The table lists the density of states near the Fermi level, density and volume per atom of 9 crystals that contain silicon. I calculated all values with r2SCAN in VASP 6.6.1.

| crystal | structure | DOS within 0.2 eV of the Fermi level (states/eV per atom) | density (g/cm³) | volume per atom (Å³) |
|---|---|---|---|---|
| Si3Ge3SnC | Pmm2 | 0.1 | 4.64 | 19.4 |
| SiPb3 | P-4m2 | 0.2 | 7.52 | 35.9 |
| TiWSi2 | Pmm2 | 0.4 | 8.21 | 14.6 |
| TaSi | Cmmm | 0.4 | 11.14 | 15.6 |
| LaZr3Si4 | Pm | 0.4 | 5.56 | 19.6 |
| Co2Pd2Si5Ge | P4mm | 0.5 | 6.93 | 13.0 |
| Ti3TaSi2Ge2 | Pmmm | 0.5 | 7.02 | 15.6 |
| Nb2CoNi2Si4 | P3m1 | 0.5 | 6.05 | 14.5 |
| Ti2Ru3MoSi3 | Amm2 | 0.7 | 7.55 | 14.1 |

Where the volume per atom is larger, the density of states near the Fermi level is mostly lower. Ti3TaSi2Ge2 does not follow this: its volume per atom is larger than that of TiWSi2 (15.6 Å³ against 14.6 Å³), yet its density of states near the Fermi level is higher (0.5 states/eV per atom against 0.4 states/eV per atom).

Of the crystals in the table, SiPb3 has the largest volume per atom, at 35.9 Å³, and Co2Pd2Si5Ge has the smallest volume per atom, at 13.0 Å³. For Si3Ge3SnC the density of states near the Fermi level is 0.1 states/eV per atom and for LaZr3Si4 it is 0.4 states/eV per atom, a clear difference, even though their volume per atom values, 19.4 Å³ and 19.6 Å³, are nearly the same.

Not all of these crystals are known to be makeable, and some exist only on paper. Calculations like these do not settle that.